### Basal-plane product of resistivity and mean free path, c-axis Drude plasma energy and lattice parameter a for a set of crystals with the hcp structure

VASP was used to compute the basal-plane product of resistivity and mean free path, c-axis Drude plasma energy and lattice parameter a of 7 crystals with the hcp structure with r2SCAN. The table collects the results.

```
crystal  basal-plane product of resistivity and mean free path (×10⁻¹⁶ Ω m²)  c-axis Drude plasma energy (eV)  a (Å)
Ru                                                                      5.19                              9.7  2.703
Tc                                                                      5.63                              9.4  2.735
Ag                                                                      8.34                              9.2  2.911
Fe                                                                      4.73                              7.7  2.435
Os                                                                      6.48                              9.6  2.739
Mg                                                                     10.90                              7.8  3.170
Ti                                                                     13.11                              4.0  2.938
```

Ti has the largest basal-plane product of resistivity and mean free path in the table, at 13.11 ×10⁻¹⁶ Ω m². Fe has the smallest, at 4.73 ×10⁻¹⁶ Ω m². In most cases, the crystal with the larger basal-plane product of resistivity and mean free path also has the larger lattice parameter a. The tendency does not hold for Ti and Mg. With 13.11 ×10⁻¹⁶ Ω m² against 10.90 ×10⁻¹⁶ Ω m², Ti has the larger basal-plane product of resistivity and mean free path, but with 2.938 Å against 3.170 Å, its lattice parameter a is smaller.